**Computed effective electron mass and effective hole mass for crystals that contain germanium**

The effective electron mass and effective hole mass of 7 crystals that contain germanium were calculated with PBEsol in GPAW 26.7.0, and the results are collected in the following table. The calculations were performed on structures relaxed beforehand with rev-vdW-DF2.

| crystal | structure | electron mass (mₑ) | hole mass (mₑ) |
|---|---|---|---|
| ScGe2SbTe5 | P3m1 | 0.42 | 0.109 |
| Sc4GeTe7 | P-3m1 | 0.58 | 0.340 |
| GeBi3SbS7 | P3m1 | 0.23 | 0.370 |
| Ge3PbSe3S | Pm | 0.31 | 0.395 |
| Ge2SeS | Pmc2_1 | 0.23 | 0.433 |
| GeS | Pnma | 0.25 | 0.527 |
| TiGeO3 | R-3 | 1.41 | 0.597 |

Neither a rising nor a falling trend of the effective electron mass with the effective hole mass can be identified in these data. The mean effective electron mass is 0.26 mₑ for the 4 crystals that contain sulfur and 0.80 mₑ for all other crystals in the table.